For 12 films with (001) faces, the mean nearest-neighbour distance and surface energy were calculated with PET-MAD-S 1.6. The program used was UPET. The table below shows the results.

| crystal | crystal structure | film | mean nearest-neighbour distance (Å) | surface energy (J/m²) |
|---|---|---|---|---|
| ReW2(001) | Fmmm | 13.3 Å | 2.660 | 3.626 |
| Zr2Ti3N5(001) | C2/m | 19.5 Å | 2.104 | 2.009 |
| HfTiSi4(001) | C2/m | 6.4 Å | 2.475 | 1.696 |
| In2MoO6(001) | P4_2/mnm | 19.3 Å | 1.960 | 1.433 |
| ThPd(001) | Pnma | 11.6 Å | 2.875 | 1.424 |
| InN(001) | rock salt | 18.6 Å | 2.316 | 0.952 |
| Bi2O3(001) | Pccn | 5.6 Å | 2.089 | 0.845 |
| Zn2As3I(001) | C2/c | 7.7 Å | 2.466 | 0.795 |
| LaNbO4(001) | I4_1/a | 5.9 Å | 1.943 | 0.783 |
| Cu2As(001) | P4/nmm | 5.9 Å | 2.534 | 0.695 |
| Cs2Te(001) | Pnma | 22.8 Å | 3.749 | 0.202 |
| LiCl(001) | rock salt | 10.1 Å | 2.474 | 0.186 |

ReW2(001) has the highest surface energy, 3.626 J/m². LiCl(001) has the lowest, 0.186 J/m². Knowing the mean nearest-neighbour distance of a crystal in this table does not tell us much about its surface energy. Compare HfTiSi4(001) and LiCl(001). Their mean nearest-neighbour distances are close, 2.475 Å against 2.474 Å. Their surface energies are not: 1.696 J/m² against 0.186 J/m².